The table below lists the Fermi velocity, density and volume per atom of 8 crystals of space group P4/mmm, all calculated with PBEsol in GPAW 26.7.0.

\begin{tabular}{lrrr}
\hline
crystal & mean Fermi velocity (×10⁵ m/s) & density (g/cm³) & volume per atom (Å³) \\
\hline
Cu3Ru & 4.261 & 10.09 & 12.003 \\
TaCu2Rh & 2.905 & 12.53 & 13.617 \\
TiRu2Mo & 4.357 & 10.08 & 14.253 \\
AlPt & 9.216 & 12.81 & 14.397 \\
ZrAlSiC & 5.653 & 4.26 & 15.444 \\
ZrHfSiGe & 4.046 & 7.99 & 19.240 \\
HgPbTeS & 6.601 & 8.78 & 26.824 \\
NaSbTe2 & 3.510 & 5.69 & 29.156 \\
\hline
\end{tabular}

Crystals with a larger volume per atom mostly have a lower density, although the trend is not strict. One exception to this is AlPt, which has a larger volume per atom than Cu3Ru (14.397 Å³ against 12.003 Å³), yet its density of 12.81 g/cm³ is higher than the 10.09 g/cm³ of Cu3Ru. Although AlPt has the larger volume per atom, it is the denser of the two because its atoms are heavier on average, with a mean atomic mass of 111.0 u against 72.9 u for Cu3Ru. Since density is the mean atomic mass divided by the volume per atom, this is enough to explain the difference. Of all the crystals in the table, NaSbTe2 has the largest volume per atom at 29.156 Å³, while Cu3Ru has the smallest at 12.003 Å³. Calculations of this kind do not tell us whether all of these crystals can actually be made, and some of them exist only on paper.